### The defect formation energy and maximum gap near the Fermi level of sulfur vacancies in crystals that contain sulfur from calculation

The table lists the defect formation energy and maximum gap near the Fermi level of 9 sulfur vacancies in crystals that contain sulfur, calculated with PBE+D3(BJ) in VASP 6.6.1.

```
crystal  crystal structure                                                                               defect  defect formation energy (eV)  max. gap near the Fermi level (eV)
HfSeS                 P3m1                                                          S vacancy, cell of 26 atoms                           4.1                                0.88
W2SeS3              Pmn2_1                                            S vacancy (site 2 of 3), cell of 23 atoms                           3.6                                0.29
W4TeS7                P3m1                                            S vacancy (site 7 of 7), cell of 35 atoms                           3.6                                0.47
W2MoS6                  Cm                                            S vacancy (site 5 of 6), cell of 26 atoms                           3.3                                0.36
Ga2SeS                 R3m                                                          S vacancy, cell of 51 atoms                           3.2                                0.72
GaS                   R-3m                                                          S vacancy, cell of 27 atoms                           3.1                                0.88
GaInS2                 R3m                                           S vacancy (next to 3 In), cell of 27 atoms                           1.9                                1.14
PtSnS4                P2/m                                  S vacancy (next to 1 Pt and 2 Sn), cell of 23 atoms                           1.8                                0.86
MoS2                   R3m  S vacancy (site 2 of 2), +1.5% biaxial strain in the (0001) plane, cell of 35 atoms                           1.8                                0.32
```

The defect formation energy and the maximum gap near the Fermi level show no clear relation in this table. Splitting the table into the 3 crystals that contain tungsten and the rest gives a mean maximum gap near the Fermi level of 0.37 eV for the first group and 0.80 eV for the second. At the top of the maximum gap near the Fermi level scale stands the S vacancy in GaInS2 with 1.14 eV, at the bottom the S vacancy in W2SeS3 with 0.29 eV.